Here we give the maximum atomic spin moment and formation energy of 11 crystals that contain fluorine. The values come from PBE+U calculations in VASP 6.6.1.

```
crystal	structure	max. spin moment of an atom (μB)	formation energy (eV/atom)
NiMoO3F2	Cmcm	1.84	-2.13
EuZrF6	Cmme	6.74	-4.16
Cs2KCo2F7	Fmmm	2.77	-2.70
VMnO3F2	P2_1/m	3.83	-2.42
Cs3Mn2NiF9	R-3m	4.66	-2.89
K2InNiF7	Ima2	1.84	-2.84
LiAlFeF6	P321	3.80	-3.32
Rb2CdFeF6	P4/mmm	3.77	-2.75
Cs2CoAgF6	R-3m	3.21	-2.41
RbCdCoF6	Imma	3.24	-2.53
Ga4Ni3O6F6	I-43m	1.83	-1.86
```

The maximum atomic spin moment and the formation energy tend to move in opposite ways. A larger maximum atomic spin moment usually comes with a lower formation energy. K2InNiF7 and VMnO3F2 are a counterexample. With 3.83 μB against 1.84 μB, VMnO3F2 has the larger maximum atomic spin moment. But its formation energy is higher: -2.42 eV/atom, against -2.84 eV/atom for K2InNiF7. K2InNiF7 and Ga4Ni3O6F6 have nearly the same maximum atomic spin moment: 1.84 μB and 1.83 μB. Their formation energy differs clearly, -2.84 eV/atom against -1.86 eV/atom.